The transverse speed of sound, electron mean free path at 300 K, basal-plane Drude plasma energy and basal-plane product of resistivity and mean free path of crystals that contain titanium

Using r2SCAN in the unnamed code, I worked out the transverse speed of sound, electron mean free path at 300 K, basal-plane Drude plasma energy and basal-plane product of resistivity and mean free path for 10 crystals that contain titanium, and these calculated values make up the table below.

| crystal | structure | transverse speed of sound (km/s) | electron mean free path at 300 K (nm) | basal-plane Drude plasma energy (eV) | basal-plane product of resistivity and mean free path (×10⁻¹⁶ Ω m²) |
|---|---|---|---|---|---|
| TiW2 | CdI2 type | 2.463 | 5.52 | 5.864 | 7.05 |
| Ti2RuMo | P4/mmm | 3.135 | 6.89 | 6.844 | 6.33 |
| TiIr3 | I4/mmm | 3.207 | 4.56 | 5.018 | 9.48 |
| TiMo2 | I4/mmm | 3.284 | 8.69 | 6.857 | 6.28 |
| TiMoGe2 | P4mm | 3.381 | 7.11 | 6.010 | 8.92 |
| TiAl2Ag | P-6m2 | 3.533 | 8.24 | 4.451 | 13.37 |
| TiAl2Cu | P-6m2 | 4.097 | 9.79 | 5.064 | 11.31 |
| TiAl2Cu | P4/mmm | 4.206 | 7.76 | 4.410 | 15.33 |
| TiMoN | P3m1 | 4.257 | 5.89 | 4.867 | 11.39 |
| TiNb2N3 | P-6m2 | 5.213 | 6.30 | 3.161 | 14.98 |

There is a general tendency for the transverse speed of sound to be higher where the basal-plane product of resistivity and mean free path is larger. TiW2 and TiMo2 are a case where the tendency fails, since TiW2 has the larger basal-plane product of resistivity and mean free path (7.05 ×10⁻¹⁶ Ω m² compared with 6.28 ×10⁻¹⁶ Ω m²) but a transverse speed of sound that is lower (2.463 km/s compared with 3.284 km/s).